The table below lists the mean nearest-neighbour distance and density of 15 crystals of space group Pmm2, which I calculated with PBE+D3(BJ) in VASP. Mean atomic masses are taken from the formulas, not from the calculations.

| crystal | mean nearest-neighbour distance (Å) | mean atomic mass (u) | density (g/cm³) |
|---|---|---|---|
| AlB7As8 | 1.971 | 44 | 3.975 |
| CaPbPI | 2.801 | 101 | 4.230 |
| SrPbPI | 2.880 | 113 | 4.349 |
| BaPbPI | 2.969 | 126 | 4.486 |
| NbMoSn2S8 | 2.472 | 57 | 4.629 |
| Ga4PN3 | 1.918 | 44 | 4.833 |
| TaMoSn2S8 | 2.471 | 64 | 5.189 |
| CdHg3Br8 | 2.655 | 113 | 5.641 |
| ZrHfBr2N2 | 2.334 | 76 | 5.984 |
| NbReWMoS8 | 2.403 | 68 | 6.560 |
| TaNbW2S8 | 2.433 | 75 | 6.888 |
| NbMo3Se8 | 2.538 | 84 | 7.019 |
| TiSnPbC | 2.271 | 96 | 7.378 |
| GaIn5Bi5P | 2.993 | 143 | 8.594 |
| NbW3Se8 | 2.542 | 106 | 8.785 |

GaIn5Bi5P has the largest mean nearest-neighbour distance in the table, at 2.993 Å, and Ga4PN3 the smallest mean nearest-neighbour distance, at 1.918 Å. I see a tendency for the mean nearest-neighbour distance to follow the mean atomic mass: where the mean atomic mass is higher, the mean nearest-neighbour distance is mostly larger too.

I find that TiSnPbC and NbMoSn2S8 break the tendency. TiSnPbC has the higher mean atomic mass (96 u to 57 u), while its mean nearest-neighbour distance, 2.271 Å, is smaller than that of NbMoSn2S8, 2.472 Å. The series CaPbPI 2.801 Å, SrPbPI 2.880 Å, BaPbPI 2.969 Å changes one element down a group of the periodic table, and each step raises the mean nearest-neighbour distance.